Computed density and volume per atom for crystals that contain magnesium

For 9 crystals that contain magnesium, the table gives the density and volume per atom as calculated with PBE in the unnamed plane-wave code. The calculations do not produce the mean atomic mass, which follows from the chemical formula.

| crystal | density (g/cm³) | mean atomic mass (u) | volume per atom (Å³) |
|---|---|---|---|
| Rb3Mg (I4/mmm) | 1.808 | 70 | 64.4 |
| Mg5CdTe6 (P-4m2) | 3.978 | 83 | 34.8 |
| Mg3Be (Cu3Au type) | 1.803 | 20 | 18.9 |
| Mg2Zn3O (P4/nmm) | 4.963 | 43 | 14.5 |
| MgBe2SeS2 (P6/mmm) | 2.103 | 31 | 24.4 |
| Mg3Te2 (P-3m1) | 3.857 | 66 | 28.3 |
| Mg7Te (P-6m2) | 2.460 | 37 | 25.1 |
| Mg3NbO2 (P-6m2) | 2.329 | 33 | 23.5 |
| MgS (I4/mcm) | 1.945 | 28 | 24.1 |

Rb3Mg has the largest volume per atom in the table (64.4 Å³), and Mg2Zn3O has the smallest volume per atom (14.5 Å³). A larger volume per atom largely goes together with a higher mean atomic mass, though not for every pair of crystals. MgBe2SeS2 departs from this trend: its volume per atom is larger than that of Mg2Zn3O (24.4 Å³ against 14.5 Å³), yet its mean atomic mass is lower (31 u against 43 u).